Calculated outward shift of the neighbours, maximum gap near the Fermi level, maximum shift of a host atom and defect formation energy of point defects in crystals that contain silicon

Calculations with r2SCAN in VASP gave the outward shift of the neighbours, maximum gap near the Fermi level, maximum shift of a host atom and defect formation energy of 11 point defects in crystals that contain silicon. The table below shows the results.

| crystal | crystal structure | defect | mean outward shift of neighbours (Å) | max. gap near the Fermi level (eV) | max. shift of a host atom (Å) | defect formation energy (eV) |
|---|---|---|---|---|---|---|
| Hf2SiGeO8 | I-4 | Hf vacancy (site 2 of 2), cell of 23 atoms | 0.14 | 5.298 | 0.278 | 19.6 |
| Na2SiO3 | Cmc2_1 | O vacancy (4-fold site), cell of 35 atoms | -0.23 | 4.063 | 0.295 | 6.2 |
| Si5SnC6 | P3m1 | C vacancy (site 2 of 6), cell of 47 atoms | 0.08 | 0.449 | 0.135 | 4.6 |
| SnSiO4 | Cmmm | O vacancy (4-fold site), cell of 23 atoms | -0.21 | 2.774 | 0.814 | 4.0 |
| SiGe4 | C2/m | Ge vacancy (site 4 of 4), cell of 29 atoms | -0.26 | 0.225 | 0.321 | 3.1 |
| SiS2 | I-42d | S vacancy, cell of 23 atoms | -0.34 | 3.112 | 0.493 | 2.5 |
| TiSiC2 | P3m1 | C vacancy (site 2 of 6), cell of 35 atoms | -0.02 | 0.599 | 0.075 | 1.5 |
| SiO2 | C2 | O vacancy (site 7 of 8), cell of 23 atoms | -0.21 | 5.576 | 0.385 | 1.5 |
| Si2GeSn | P-4m2 | Si-on-Sn antisite, cell of 32 atoms | -0.17 | 0.428 | 0.175 | -0.3 |
| TiSi2GeO8 | Immm | Ti-on-Si antisite, cell of 36 atoms | 0.12 | 2.064 | 0.156 | -1.0 |
| SiGe3O8 | C2 | Si-on-Ge antisite (site 1 of 2), cell of 24 atoms | -0.12 | 4.678 | 0.144 | -3.7 |

Of the crystals in the table, the Hf vacancy in Hf2SiGeO8 has the largest outward shift of the neighbours, at 0.14 Å. The S vacancy in SiS2 has the smallest, at -0.34 Å. The table shows a tendency. The larger the maximum shift of a host atom, the smaller the outward shift of the neighbours, in most cases. The Hf vacancy in Hf2SiGeO8 and the C vacancy in TiSiC2 are an exception. The Hf vacancy in Hf2SiGeO8 has the larger maximum shift of a host atom (0.278 Å against 0.075 Å). Yet its outward shift of the neighbours is larger, at 0.14 Å against -0.02 Å.